# Calculated densities of states near the Fermi level for crystals of three elements

The values in this table were calculated, not taken from elsewhere: densities of states near the Fermi level for 8 crystals of three elements, from LDA (VWN) runs in FLEUR. Before these runs, the structures had already been relaxed with PBEsol. The mean atomic mass was not a result of the calculations but followed from the formula.

```
crystal,structure,mean atomic mass (u),DOS within 0.2 eV of the Fermi level (states/eV per atom)
Pt4BC,I4/mmm,134,0.314
CuPtMo6,Pm-3,104,0.844
LiPd2Ge,Heusler,73,0.446
NbWSi4,Cmmm,65,0.258
FeCo2Ni,I4/mmm,58,1.056
ZrTiN2,P-6m2,42,0.275
Ti2CS,P6_3/mmc,35,0.241
Sc4C3N,Pm-3m,29,0.587
```

I could not see any clear link between the density of states near the Fermi level and the mean atomic mass in these results. Of all the crystals in the table, FeCo2Ni came out with the highest density of states near the Fermi level, 1.056 states/eV per atom, while Ti2CS came out with the lowest density of states near the Fermi level, 0.241 states/eV per atom.